Results for germanium-doped crystals, substitution energy, change in volume per atom, maximum gap near the Fermi level and distance to the site's neighbours

The table lists 7 germanium-doped crystals. For each, the substitution energy, change in volume per atom, maximum gap near the Fermi level and distance to the site's neighbours come from PBEsol calculations run in VASP 6.6.1.

```
crystal,crystal structure,defect,substitution energy (eV),change in volume (%),max. gap near the Fermi level (eV),mean distance to neighbours (Å)
ZnN2O6,Pa-3,"Ge-doped, cell of 36 atoms",-0.4,4.4,3.0,1.69
AlN,wurtzite,"Ge-doped, +2.4% biaxial strain in the (0001) plane, cell of 48 atoms",7.7,1.8,1.8,2.29
ZnO,zinc blende,"Ge-doped, cell of 32 atoms",1.3,1.5,0.3,1.90
Al2CdS4,I-4,"Ge-doped, cell of 35 atoms",2.9,1.1,1.8,2.40
Al3Ga2InN6,P3m1,"Ge-doped, cell of 36 atoms",1.8,0.8,0.4,1.90
Al2AsP,R3m,"Ge-doped, +4.5% biaxial strain in the (0001) plane, cell of 28 atoms",1.6,-0.4,0.6,2.53
Al2GaSb3,I-4m2,"Ge-doped, cell of 30 atoms",0.7,-1.5,0.6,2.47
```

- Of the crystals in the table, Ge-doped ZnN2O6 has the largest change in volume per atom, 4.4 %, and Ge-doped Al2GaSb3 the smallest change in volume per atom, -1.5 %.
- The change in volume per atom and the distance to the site's neighbours mostly run opposite: where the change in volume per atom is larger, the distance to the site's neighbours tends to be smaller.
- Ge-doped AlN and Ge-doped Al3Ga2InN6 go against this. The change in volume per atom of Ge-doped AlN is larger (1.8 % against 0.8 %), but its distance to the site's neighbours is larger (2.29 Å against 1.90 Å).
- Of the crystals, 3 contain nitrogen. Their mean change in volume per atom is 2.3 %, that of the others 0.2 %.

These are neutral defects. The reference for the exchanged atoms is the pure elements.